# Ionisation energy and maximum atomic spin moment across sheets that contain chromium

The table below holds calculated values of ionisation energy and maximum atomic spin moment for 7 sheets that contain chromium. All of them come from rVV10 runs in the unnamed code.

| crystal | form | ionisation energy (eV) | max. spin moment of an atom (μB) |
|---|---|---|---|
| CrH2O2 | single layer | 2.84 | 2.930 |
| Cr2SiGeTe6 | 2 layers | 5.15 | 2.994 |
| CrSiTe3 | 3 layers | 5.17 | 3.004 |
| Cr2SiGeSe6 | single layer | 5.76 | 2.840 |
| CrClO | 3 layers | 5.86 | 2.400 |
| CrSBr | single layer | 6.03 | 2.691 |
| CrCl3 | single layer | 6.85 | 2.639 |

Of all entries, CrSiTe3 reaches the largest maximum atomic spin moment (3.004 μB), while CrClO stays at the smallest (2.400 μB). The maximum atomic spin moment and the ionisation energy largely move in opposite directions. CrSiTe3 breaks the pattern relative to CrH2O2. Its maximum atomic spin moment is larger (3.004 μB against 2.930 μB), and still its ionisation energy is higher (5.17 eV against 2.84 eV). The 3 crystals that contain silicon have a mean maximum atomic spin moment of 2.946 μB, the others one of 2.665 μB.